# Record of maximum gap near the Fermi level and maximum atomic spin moment for point defects in crystals that contain caesium

Calculated values of maximum gap near the Fermi level and maximum atomic spin moment for 10 point defects in crystals that contain caesium are given below. All runs used PBE in GPAW. Geometry: relaxed with PBEsol prior to the calculations recorded here.

<table>
<tr><th>crystal</th><th>crystal structure</th><th>defect</th><th>max. gap near the Fermi level (eV)</th><th>max. spin moment of an atom (μB)</th></tr>
<tr><td>Cs2LiGaH4F2</td><td>C2/m</td><td>Ti-doped, cell of 40 atoms</td><td>1.07</td><td>0.687</td></tr>
<tr><td>CsHF2</td><td>I4/mcm</td><td>Cu interstitial, cell of 33 atoms</td><td>2.34</td><td>0.519</td></tr>
<tr><td>Cs2PbO3</td><td>Cmcm</td><td>16.7% N</td><td>1.07</td><td>0.308</td></tr>
<tr><td>Cs3AlO3</td><td>P2_1/c</td><td>P-doped, cell of 28 atoms</td><td>1.58</td><td>0.260</td></tr>
<tr><td>CsCl</td><td>CsCl type</td><td>Cl interstitial, cell of 33 atoms</td><td>3.45</td><td>0.229</td></tr>
<tr><td>CsLaS2</td><td>R-3m</td><td>La vacancy, +2% biaxial strain in the (0001) plane, cell of 27 atoms</td><td>2.62</td><td>0.188</td></tr>
<tr><td>Cs2Mg2I3Br3</td><td>P-6m2</td><td>Ag-doped, cell of 30 atoms</td><td>3.26</td><td>0.184</td></tr>
<tr><td>Cs2Ge2Br3Cl3</td><td>Cm</td><td>Cl vacancy (1-fold site), cell of 29 atoms</td><td>0.56</td><td>0.160</td></tr>
<tr><td>CsI3</td><td>Pnma</td><td>Se-doped, cell of 32 atoms</td><td>1.21</td><td>0.151</td></tr>
<tr><td>Cs2Ni3P2I2</td><td>Fmm2</td><td>16.7% Cu</td><td>0.71</td><td>0.130</td></tr>
</table>

Comparing the maximum atomic spin moment with the maximum gap near the Fermi level gave no clear pattern for this set. The maximum gap near the Fermi level ranged from 0.56 eV for the Cl vacancy in Cs2Ge2Br3Cl3 up to 3.45 eV for the Cl interstitial in CsCl.